The density of states near the Fermi level, change in volume per atom and distance to the site's neighbours of 12 point defects in crystals that contain nitrogen were computed in VASP at the r2SCAN level and are listed here.

| crystal | crystal structure | defect | DOS within 0.4 eV of the Fermi level (states/eV per atom) | change in volume (%) | mean distance to neighbours (Å) |
|---|---|---|---|---|---|
| In6PN5 | P3m1 | 16.7% Sn | 0.14 | 1.4 | 2.1770 |
| Al2PN | R-3m | 14.3% C | 0.15 | -0.1 | 2.1093 |
| ZrTiN2 | Cmmm | 25% Sn | 0.32 | 3.7 | 2.2150 |
| ZrHf2TiN4 | P2/m | 25% O | 0.34 | 1.0 | 2.3442 |
| MoN | P6_3mc | 4.17% Sn | 0.35 | 1.0 | 2.1859 |
| HfTiN2 | Cmmm | Pb-doped, cell of 24 atoms | 0.36 | 5.9 | 2.4207 |
| HfTi2CN2 | Immm | 25% Bi | 0.37 | 11.6 | 2.4101 |
| TaWN2 | Pmm2 | 6.25% O | 0.37 | 0.8 | 2.2909 |
| TaNbCN | P3m1 | 25% Zr | 0.39 | 1.7 | 2.2718 |
| Hf3NbN4 | Pm-3m | 12.5% Se | 0.41 | 9.1 | 2.5081 |
| ZrTi3N4 | Pm-3m | V-doped, cell of 32 atoms | 0.42 | -2.5 | 2.1005 |
| Zr2N | P4_2/mnm | C-doped, cell of 24 atoms | 0.48 | 0.8 | 2.2972 |

The change in volume per atom ranges from -2.5 % for V-doped ZrTi3N4 to 11.6 % for HfTi2CN2 with 25% Bi. In most pairs, the crystal with the larger distance to the site's neighbours also has the larger change in volume per atom. The tendency fails for ZrHf2TiN4 with 25% O and ZrTiN2 with 25% Sn. Although ZrHf2TiN4 with 25% O has the larger distance to the site's neighbours, 2.3442 Å against 2.2150 Å, its change in volume per atom of 1.0 % is smaller than the 3.7 % of ZrTiN2 with 25% Sn. Pb-doped HfTiN2 and HfTi2CN2 with 25% Bi match closely in distance to the site's neighbours (2.4207 Å, 2.4101 Å) yet not in change in volume per atom (5.9 %, 11.6 %).